# Table of volume per atom and bulk modulus: crystals of space group Immm

For 11 crystals of space group Immm, the table shows volume per atom and bulk modulus. These are results of PET-OMAD-S calculations run in UPET 0.3.1.

| crystal | volume per atom (Å³) | bulk modulus (GPa) |
|---|---|---|
| Ta6VC7 | 10.7 | 301.7 |
| TaNb2CN2 | 10.7 | 291.5 |
| TiNb2C3 | 10.7 | 261.2 |
| Ta3NbSiC3 | 12.4 | 245.4 |
| Sc3In2N5 | 11.7 | 188.9 |
| Cu2Pt | 12.6 | 187.9 |
| NiCu2 | 10.9 | 172.3 |
| YIn4N5 | 12.9 | 158.7 |
| MgPb2S3 | 23.0 | 58.3 |
| Ca2MgPd2 | 22.0 | 57.2 |
| Cs2PtS2 | 27.9 | 35.6 |

Broadly, as the bulk modulus rises here, the volume per atom falls. Not every pair follows the tendency. Ta3NbSiC3 has a higher bulk modulus than NiCu2 (245.4 GPa and 172.3 GPa), but its volume per atom is larger (12.4 Å³ and 10.9 Å³). The lowest bulk modulus is that of Cs2PtS2, 35.6 GPa. The highest is that of Ta6VC7, 301.7 GPa. Mean bulk modulus: 274.9 GPa for the 4 crystals that contain carbon, 122.7 GPa for the rest.